Current results on electron affinity and minimum direct gap for sheets that contain iodine

So far I have finished 9 sheets that contain iodine. The table shows their electron affinity and minimum direct gap, all calculated with HSE06@PBE in GPAW. The starting point was a set of structures relaxed earlier with r2SCAN+D3(BJ).

| crystal | form | electron affinity (eV) | minimum direct gap (eV) |
|---|---|---|---|
| NbI2O | 2 layers | 3.8 | 1.8 |
| SbI3 | 2 layers | 3.7 | 2.8 |
| Cd2I3Cl | single layer | 3.8 | 3.1 |
| HgI2 | 5 layers | 4.4 | 2.2 |
| YSbI6 | 2 layers | 3.2 | 3.4 |
| PbI2 | 4 layers | 3.7 | 2.9 |
| LaI3 | 2 layers | 2.4 | 5.0 |
| LaIO | single layer | 1.8 | 5.4 |
| MgZnI4 | 2 layers | 3.9 | 3.2 |

As far as I can see, the electron affinity tends to run against the minimum direct gap: where the minimum direct gap is larger, the electron affinity is usually smaller. The trend fails for MgZnI4 and SbI3. MgZnI4 leads in minimum direct gap, 3.2 eV to 2.8 eV, and yet its electron affinity of 3.9 eV is larger than the 3.7 eV of SbI3. Among these results, NbI2O has the smallest minimum direct gap (1.8 eV) and LaIO the largest minimum direct gap (5.4 eV).